**Results for crystals that contain mercury: density, minimum direct gap, volume per atom and formation energy**

For 10 crystals that contain mercury, the density, minimum direct gap, volume per atom and formation energy were calculated with PBE+D4, using CP2K 2026.2. The values are collected below.

| crystal | structure | density (g/cm³) | minimum direct gap (eV) | volume per atom (Å³) | formation energy (eV/atom) |
|---|---|---|---|---|---|
| Cd3HgTe4 | Pm | 6.163 | 0.35 | 35.306 | -0.29 |
| Cd3HgSe4 | Pm | 6.059 | 0.16 | 29.244 | -0.44 |
| MgHgS2 | P-4m2 | 4.912 | 1.08 | 24.429 | -0.86 |
| Cd3HgS4 | Pm | 5.367 | 0.65 | 25.760 | -0.59 |
| HgO | Pnma | 10.559 | 1.39 | 17.030 | -0.33 |
| HgO | P3_221 | 10.569 | 1.19 | 17.015 | -0.33 |
| CdHgS2 | P-4m2 | 6.086 | 0.27 | 25.726 | -0.48 |
| KHgBr3 | R-3c | 4.866 | 0.26 | 32.717 | -1.19 |
| Zn3HgSe2S2 | P3m1 | 5.634 | 0.73 | 22.798 | -0.63 |
| Cd3HgSe2S2 | P3m1 | 5.750 | 0.26 | 27.430 | -0.51 |

The minimum direct gap and the volume per atom tend to run against each other. A larger minimum direct gap usually comes with a smaller volume per atom. This does not hold for Cd3HgTe4 against Cd3HgSe2S2. With 0.35 eV its minimum direct gap is larger than the 0.26 eV of Cd3HgSe2S2, but its volume per atom is larger: 35.306 Å³ compared with 27.430 Å³.